The table lists formation energy and mean nearest-neighbour distance for 8 crystals of space group Pmma, calculated with MACE-MPA-0 in MACE. Mean atomic masses follow from the chemical formulas and are not results of the calculations.

```
crystal,mean atomic mass (u),formation energy (eV/atom),mean nearest-neighbour distance (Å)
MgHfAl2O6,35.3,-3.130,1.93
LaYAl2O6,37.8,-3.436,2.00
ZnCdSnO4,51.5,-1.560,2.06
ZrAlFe4,56.9,-0.246,2.51
Y2MnCo2Ni,68.2,-0.186,2.67
BaSrPb2O6,73.5,-1.857,2.28
RbCaIBr2,82.5,-1.962,3.08
InNi2Sb,88.5,-0.178,2.60
```

The largest mean nearest-neighbour distance is found for RbCaIBr2 and the smallest mean nearest-neighbour distance for MgHfAl2O6, at 3.08 Å and 1.93 Å. Crystals with a larger mean nearest-neighbour distance mostly have a higher mean atomic mass. An exception: the mean nearest-neighbour distance of ZrAlFe4 is larger than that of BaSrPb2O6 (2.51 Å against 2.28 Å), whereas its mean atomic mass is lower (56.9 u against 73.5 u).